For 10 crystals of 5 elements I calculated formation energy and mean nearest-neighbour distance with PBEsol. The runs were done in VASP, and the results are in the table. The mean atomic mass is not a calculated result. It follows directly from the formula.

```
crystal         structure  formation energy (eV/atom)  mean nearest-neighbour distance (Å)  mean atomic mass (u)
Sc4AlGa3In2N10         Cm                      -0.958                               2.1695                  39.3
Al3Ga4BAs4N4         P3m1                      -0.234                               1.9569                  45.4
HfTi2TaSi4Ge4        C222                      -0.529                               2.5849                  71.5
In4Cu4TeSe3S4          P1                      -0.392                               2.3712                  75.4
Ba2MgInSiGe            Cm                      -0.409                               2.9496                  85.8
ZnCoCu4Pb2Se8        Amm2                      -0.234                               2.3956                  89.0
ScZr3Hf4Si4Ge4         Cm                      -0.875                               2.6130                  89.7
NiPdIr2SiGe3           Pm                      -0.476                               2.4115                  99.4
TaNb3In2Ge4Sb2       I4mm                      -0.198                               2.7362                 101.9
Sn3Pb5Te4Se2S2         P1                      -0.410                               2.9804                 132.8
```

- The highest formation energy in the table belongs to TaNb3In2Ge4Sb2 (-0.198 eV/atom), the lowest to Sc4AlGa3In2N10 (-0.958 eV/atom).
- I see no consistent connection between formation energy and mean atomic mass in these data.
- Ba2MgInSiGe and Sn3Pb5Te4Se2S2 have nearly the same formation energy (-0.409 eV/atom and -0.410 eV/atom) but clearly different mean atomic mass (85.8 u and 132.8 u).